This page collects calculated minimum direct gaps for 14 crystals of three elements. The calculations used WC in FLEUR. Before these calculations, all structures had been relaxed with LDA. The mean atomic mass is not a calculated result. It follows from the formula.

| crystal | structure | minimum direct gap (eV) | mean atomic mass (u) |
|---|---|---|---|
| BaClF | half-Heusler | 6.23 | 64 |
| ZrHfO4 | P-4m2 | 4.38 | 56 |
| AlGaO3 | R3c | 4.25 | 29 |
| LaClO | P4/nmm | 3.86 | 63 |
| Cs2ZnS2 | Ibam | 3.03 | 79 |
| ScTaO4 | P-4m2 | 3.01 | 48 |
| GaAlN2 | P-4m2 | 2.94 | 31 |
| AlCuO2 | P6_3/mmc | 2.50 | 31 |
| InAlN2 | R-3m | 2.43 | 42 |
| InPS4 | I-4 | 2.41 | 46 |
| GaAlP2 | P-4m2 | 1.50 | 40 |
| Tl4BrCl3 | Pmmm | 1.39 | 125 |
| Al4AsP3 | Pmm2 | 1.30 | 34 |
| BiPS4 | I-4 | 1.23 | 61 |

BaClF has the largest minimum direct gap here (6.23 eV). BiPS4 has the smallest (1.23 eV). The mean atomic mass does not follow the minimum direct gap in any obvious way. Among the entries, 4 contain phosphorus. Their minimum direct gap averages 1.61 eV, while the other crystals average 3.40 eV.